Table of Drude plasma energy, basal-plane product of resistivity and mean free path and volume per atom for crystals of space group P4/nmm

The following table covers 7 crystals of space group P4/nmm. Their Drude plasma energy, basal-plane product of resistivity and mean free path and volume per atom are not measured values but results of PBEsol calculations that I carried out with VASP 6.6.1. The mean atomic mass in the table is not a result of the calculations but follows from the chemical formula.

| crystal | Drude plasma energy (eV) | mean atomic mass (u) | basal-plane product of resistivity and mean free path (×10⁻¹⁶ Ω m²) | volume per atom (Å³) |
|---|---|---|---|---|
| ZrIn | 4.712 | 103.0 | 8.1 | 22.4 |
| TiTaN | 3.858 | 80.9 | 12.0 | 12.4 |
| YTiGe | 2.506 | 69.8 | 15.1 | 20.3 |
| NbRuN | 4.505 | 69.3 | 8.3 | 12.4 |
| AlNi | 5.936 | 42.8 | 7.2 | 12.3 |
| TiS | 5.200 | 40.0 | 5.9 | 14.8 |
| TiAl | 4.433 | 37.4 | 9.9 | 16.1 |

- Among these crystals, the Drude plasma energy reaches its maximum of 5.936 eV for AlNi and its minimum of 2.506 eV for YTiGe.
- The table shows a general trend of smaller basal-plane products of resistivity and mean free path in crystals with higher Drude plasma energies.
- AlNi does not fit this tendency: its Drude plasma energy is higher than that of TiS (5.936 eV against 5.200 eV), yet its basal-plane product of resistivity and mean free path is larger (7.2 ×10⁻¹⁶ Ω m² against 5.9 ×10⁻¹⁶ Ω m²).
- The mean Drude plasma energy is 3.999 eV for the 4 crystals that contain titanium and 5.051 eV for the others.